**Mean nearest-neighbour distances of crystals of space group Imma**

This table holds mean nearest-neighbour distances for 6 crystals of space group Imma. The calculations used PBE+D3(BJ) as implemented in CP2K 2026.2. The mean atomic mass was not computed. It is taken from each formula.

```
crystal    mean atomic mass (u)  mean nearest-neighbour distance (Å)
SnSeS                      76.6                                 2.65
BaSrCl2F2                  55.6                                 2.74
SrSnO3                     50.9                                 2.17
MgSnO2                     43.8                                 2.08
Ca3SiO                     32.9                                 2.49
CaMg                       32.2                                 3.46
```

The largest mean nearest-neighbour distance is found for CaMg (3.46 Å), the smallest mean nearest-neighbour distance for MgSnO2 (2.08 Å). In this set, the mean atomic mass does not follow the mean nearest-neighbour distance in any clear way.